Here we give the band gap and volume per atom for 11 crystals of space group Pmm2. These are calculated values, obtained with PBE+D3(BJ) in CP2K 2026.2. The mean atomic mass depends only on the formula, so it is not a result of the calculations.

| crystal | band gap (eV) | mean atomic mass (u) | volume per atom (Å³) |
|---|---|---|---|
| AlGaBiN | 0.00 | 80 | 19.624 |
| Zn3CdTeS3 | 0.89 | 67 | 23.092 |
| SrPbAsI | 0.16 | 124 | 45.467 |
| Zn3CdTeSeS2 | 0.87 | 72 | 23.936 |
| AlGaSbN | 0.00 | 58 | 18.444 |
| GaSbAsN | 0.00 | 70 | 19.643 |
| BaSn2PbO6 | 0.66 | 68 | 14.393 |
| ZnCdSeS | 0.94 | 72 | 23.911 |
| CaSe3 | 0.00 | 69 | 25.399 |
| B4PN3 | 1.30 | 15 | 10.402 |
| AlIn3Sb3N | 0.00 | 94 | 27.998 |

Where the mean atomic mass is higher, the volume per atom is usually larger too. The rule does not hold for every pair. Although AlGaBiN has the higher mean atomic mass (80 u, compared with 69 u for CaSe3), its volume per atom of 19.624 Å³ is smaller than the 25.399 Å³ of CaSe3. The volume per atom ranges from 10.402 Å³ for B4PN3 to 45.467 Å³ for SrPbAsI.